Table of calculated volume per atom, formation energy, density and density of states near the Fermi level for crystals that contain tin

Calculations with r2SCAN in GPAW 26.7.0 were carried out for 15 crystals that contain tin. The table gives the resulting volume per atom, formation energy, density and density of states near the Fermi level.

```
crystal             volume per atom (Å³)  formation energy (eV/atom)  density (g/cm³)  DOS within 0.2 eV of the Fermi level (states/eV per atom)
TaSiSnC (Pmm2)                    16.892                        0.54              8.3                                                        0.5
TaGeSnC (Pmm2)                    19.483                        0.53              8.2                                                        0.5
SnSb (CsCl type)                  26.827                        0.27              7.4                                                        0.6
Ge2SnPb (R3m)                     30.105                        0.12              6.5                                                        0.1
Zn2SiSnBi4 (I-4)                  32.510                        0.12              7.1                                                        0.0
Cu2PdSn (P-6m2)                   16.807                        0.09              8.7                                                        0.4
AuSn4 (Ccce)                      25.450                        0.03              8.8                                                        0.4
YSn2 (cubic Laves)                27.107                       -0.22              6.7                                                        0.8
LiIr2Sn (Heusler)                 14.687                       -0.30             14.4                                                        0.2
CaTl2Sn (P4/mmm)                  27.552                       -0.32              8.6                                                        0.5
CaSn3 (Cu3Au type)                26.576                       -0.34              6.2                                                        0.3
YCu2Sn (Heusler)                  17.915                       -0.38              7.8                                                        0.3
LiCdPtSn (F-43m)                  17.555                       -0.49             10.2                                                        0.3
La2MgAu2Sn (P3m1)                 26.722                       -0.76              8.4                                                        0.7
In2CdSnO6 (P-6m2)                 13.729                       -1.49              6.7                                                        0.1
```

No crystal in the table exceeds the density of states near the Fermi level of YSn2, which is 0.8 states/eV per atom, and none falls below that of Zn2SiSnBi4, which is 0.0 states/eV per atom. In this table, the density of states near the Fermi level shows no clear dependence on the formation energy.